### Young's modulus, density and bulk modulus of crystals of space group Pmmn

Calculated data: Young's modulus, density and bulk modulus of 11 crystals of space group Pmmn. Method: MACE-MPA-0. Program: MACE.

\begin{tabular}{lrrr}
\hline
crystal & Young's modulus (GPa) & density (g/cm³) & bulk modulus (GPa) \\
\hline
HfNb3C4 & 370.1 & 9.05 & 314.37 \\
CoNiIr2Ru4 & 450.6 & 14.06 & 311.65 \\
HfNbN2 & 423.4 & 11.06 & 310.07 \\
Zr2HfN3 & 329.4 & 9.26 & 259.86 \\
TiAlN2 & 393.5 & 4.68 & 247.41 \\
TiNi2Ge & 101.4 & 7.77 & 162.78 \\
ScBO3 & 87.0 & 3.19 & 129.27 \\
BaSrCuO3 & 119.1 & 5.75 & 88.75 \\
InPtSn & 77.5 & 10.38 & 83.57 \\
RbNaO2 & 34.3 & 3.17 & 31.94 \\
Cs3CuGe4 & 21.4 & 4.28 & 17.71 \\
\hline
\end{tabular}

The highest density is that of CoNiIr2Ru4, at 14.06 g/cm³. The lowest density is that of RbNaO2, at 3.17 g/cm³. There is a tendency here. Crystals with a higher density usually have a higher Young's modulus. An example that breaks the trend is InPtSn, whose density of 10.38 g/cm³ is higher than the 4.68 g/cm³ of TiAlN2, but whose Young's modulus of 77.5 GPa is lower than the 393.5 GPa of TiAlN2. Mean density: 4.04 g/cm³ for the 3 crystals that contain oxygen, 8.82 g/cm³ for the rest.